## Ionisation energy, band gap and electron affinity in a set of films with (11-20) faces

This table gathers calculated ionisation energy, band gap and electron affinity for 12 films with (11-20) faces. The calculations were done in CP2K with PBE+D3(BJ). Before these calculations, the structures were relaxed with a different method, PBE.

```
crystal	crystal structure	film	ionisation energy (eV)	band gap (eV)	electron affinity (eV)
Si3C(11-20)	P3m1	6.8 Å	4.847	0.201	4.646
Ga3SbAs2(11-20)	P3m1	8.4 Å	4.676	0.881	3.796
GaAlAs2(11-20)	R3m	6.1 Å	5.175	0.346	4.829
Ga4CdAs4Se(11-20)	R3m	8.2 Å	5.115	1.146	3.970
Ga2CS(11-20)	R3m	7.0 Å	5.202	0.982	4.220
Ga2SbAs(11-20)	R3m	4.2 Å	5.029	1.199	3.830
K2Ge2CS(11-20)	P3m1	7.0 Å	1.661	0.425	1.236
CsBiF6(11-20)	R-3	4.1 Å	9.357	2.982	6.376
GaInSb2(11-20)	R3m	4.5 Å	4.884	1.026	3.858
HgZnTe2(11-20)	R3m	4.5 Å	5.239	1.654	3.585
AuSbTe2(11-20)	R3m	4.1 Å	4.007	0.149	3.857
SiPbC2(11-20)	P3m1	6.8 Å	4.868	0.389	4.479
```

The largest band gap belongs to CsBiF6(11-20) (2.982 eV). The smallest band gap belongs to AuSbTe2(11-20) (0.149 eV). As a rule of thumb for this table, the ionisation energy is higher in crystals whose band gap is larger. Ga3SbAs2(11-20) and GaAlAs2(11-20) go against this. Although Ga3SbAs2(11-20) has the larger band gap of the two, 0.881 eV against 0.346 eV, its ionisation energy is lower, 4.676 eV against 5.175 eV. We find a further case in Ga2SbAs(11-20) and Ga2CS(11-20). With 1.199 eV, the band gap of Ga2SbAs(11-20) is larger than the 0.982 eV of Ga2CS(11-20), yet the ionisation energy of Ga2SbAs(11-20), 5.029 eV, is lower than that of Ga2CS(11-20), 5.202 eV.